**Band gap and effective electron mass across crystals that contain chlorine**

Below are calculated band gap and effective electron mass for 7 crystals that contain chlorine. Method: LDA, program: FLEUR MaX-R8.1. All structures come from an earlier relaxation with r2SCAN+D3(BJ). The mean atomic mass column isn't a calculated result. It follows directly from the formula.

\begin{tabular}{lrrr}
\hline
crystal & mean atomic mass (u) & band gap (eV) & electron mass (mₑ) \\
\hline
Na2CaH2Cl2 (P4/mmm) & 22.71 & 2.303 & 0.6 \\
MgZnCl4 (P-4m2) & 38.58 & 3.858 & 0.4 \\
Rb2CaH2Cl2 (P4/mmm) & 40.56 & 3.363 & 0.9 \\
ZrNCl (R-3m) & 46.89 & 1.710 & 0.9 \\
Cs2CaH2Cl2 (P4/mmm) & 54.12 & 3.449 & 1.1 \\
CdCl2 (R-3m) & 61.10 & 3.135 & 0.3 \\
La2SeCl2F2 (R-3m) & 66.53 & 2.477 & 0.9 \\
\hline
\end{tabular}

The largest band gap belongs to MgZnCl4 (3.858 eV), the smallest to ZrNCl (1.710 eV). Sorting by mean atomic mass tells little about band gap. The two look unrelated in this set.